**Calculated band gap, density and lattice parameter a for crystals with the zinc-blende structure**

The table below lists the band gap, density and lattice parameter a of 15 crystals with the zinc-blende structure, calculated with SCAN in GPAW. The mean atomic mass is given by the formula alone, so it is not a calculated result.

| crystal | mean atomic mass (u) | band gap (eV) | density (g/cm³) | a (Å) |
|---|---|---|---|---|
| InN | 64 | 0.000 | 6.909 | 4.98 |
| GaBi | 139 | 0.000 | 7.352 | 6.31 |
| HgSe | 140 | 0.000 | 7.963 | 6.15 |
| InSb | 118 | 0.000 | 5.718 | 6.50 |
| ZrC | 52 | 0.716 | 5.260 | 5.07 |
| GaAs | 72 | 0.767 | 5.262 | 5.67 |
| CdTe | 120 | 1.013 | 5.782 | 6.51 |
| CuI | 95 | 1.520 | 5.780 | 6.03 |
| BP | 21 | 1.522 | 2.986 | 4.53 |
| AgI | 117 | 1.672 | 5.518 | 6.56 |
| AlAs | 51 | 1.752 | 3.704 | 5.67 |
| MgTe | 76 | 3.061 | 3.752 | 6.45 |
| AlN | 20 | 3.943 | 3.260 | 4.37 |
| MgO | 20 | 4.323 | 2.824 | 4.56 |
| RbF | 52 | 5.277 | 2.892 | 6.21 |

Crystals with a higher density mostly have a smaller band gap. Compare CuI and ZrC: the density is higher for CuI (5.780 g/cm³, against 5.260 g/cm³), but the band gap is larger (1.520 eV, against 0.716 eV). A further case is MgTe compared with BP. Their density values are 3.752 g/cm³ and 2.986 g/cm³, so the higher density belongs to MgTe, while their band gap values are 3.061 eV and 1.522 eV, which means the band gap of MgTe is larger.